### Table of surface energy, mean nearest-neighbour distance, ionisation energy and minimum direct gap: films with (101) faces

This table covers 7 films with (101) faces. Their surface energy, mean nearest-neighbour distance, ionisation energy and minimum direct gap come from r2SCAN+rVV10 calculations run in the unnamed code.

```
crystal         crystal structure    film  surface energy (J/m²)  mean nearest-neighbour distance (Å)  ionisation energy (eV)  minimum direct gap (eV)
ZrSiO4(101)                I4_1/a  12.9 Å                   1.98                                1.716                     6.1                      4.1
Ba3Lu2O6(101)              I4/mmm   4.2 Å                   0.88                                2.228                     4.2                      3.0
YVO4(101)                  I4_1/a   4.6 Å                   0.99                                1.786                     7.3                      4.0
HfGeO4(101)                I4_1/a   8.8 Å                   2.06                                1.811                     6.5                      4.1
BeO(101)                 P4_2/mnm  11.6 Å                   2.05                                1.571                     7.5                      6.2
SrAlGaSe4(101)             P4/nbm   4.8 Å                   0.42                                2.483                     5.8                      3.0
Ba3Sc2O6(101)              I4/mmm   4.0 Å                   0.90                                2.165                     4.4                      3.4
```

In most pairs, the crystal with the larger minimum direct gap also has the higher surface energy. Compare BeO(101) with HfGeO4(101): the minimum direct gap is 6.2 eV against 4.1 eV, while the surface energy is 2.05 J/m² against 2.06 J/m², so BeO(101) has the lower surface energy despite the larger minimum direct gap.